### Computed density and volume per atom of crystals that contain tungsten

The following 8 crystals that contain tungsten were calculated with r2SCAN in VASP 6.6.1, and the table reports their density and volume per atom.

```
crystal          density (g/cm³)  volume per atom (Å³)
Hf2Ta4WC7 (Cm)            14.086                11.357
Hf2NbWC4 (C2/m)           12.305                11.500
WMoSbAsP2 (Cm)             8.698                17.131
HfWO5 (Pmma)               8.361                12.549
PtRuW2 (Pmm2)             18.349                15.019
Ca3WO6 (P2_1/c)            5.126                12.959
W5Mo (Cmmm)               17.641                15.926
W6P5N (P-62m)             12.747                13.807
```

The highest density in the table belongs to PtRuW2 (18.349 g/cm³), and the lowest to Ca3WO6 (5.126 g/cm³). The volume per atom and the density appear to be unrelated for the crystals considered here. The density of a crystal equals its mean atomic mass divided by its volume per atom. With the mass in u and the volume in Å³, multiplying the quotient by 1.6605 gives the density in g/cm³.